**Calculated density, mean nearest-neighbour distance and minimum direct gap of crystals that contain silicon**

Calculations with LDA, carried out in VASP, provided the density, mean nearest-neighbour distance and minimum direct gap of the 7 crystals that contain silicon given in the table. Unlike the other columns, the mean atomic mass is not obtained from the calculations but from the formula of each crystal.

| crystal | structure | density (g/cm³) | mean nearest-neighbour distance (Å) | mean atomic mass (u) | minimum direct gap (eV) |
|---|---|---|---|---|---|
| ZrHf4TiSi2O16 | P-4m2 | 7.07 | 1.80 | 48.55 | 4.05 |
| ZrHfSi2O8 | I-4m2 | 5.93 | 1.70 | 37.82 | 5.26 |
| Zn4Si3GeN8 | P-4 | 5.37 | 1.82 | 33.15 | 3.15 |
| SiGeO4 | P321 | 2.75 | 1.67 | 27.45 | 3.67 |
| Si2GeO6 | C2 | 3.32 | 1.63 | 24.98 | 4.91 |
| TiSi3O8 | R3m | 1.95 | 1.62 | 21.68 | 4.43 |
| SiO2 | rutile | 4.31 | 1.76 | 20.03 | 5.67 |

- The mean nearest-neighbour distances and densities in the table are broadly correlated: crystals with a larger mean nearest-neighbour distance mostly show a higher density.
- An exception to this trend is Zn4Si3GeN8: its mean nearest-neighbour distance is larger than that of ZrHf4TiSi2O16 (1.82 Å vs 1.80 Å), yet its density is lower (5.37 g/cm³ vs 7.07 g/cm³).
- With 1.82 Å, Zn4Si3GeN8 has the largest mean nearest-neighbour distance of all crystals in the table, whereas the mean nearest-neighbour distance of TiSi3O8 is smallest, at 1.62 Å.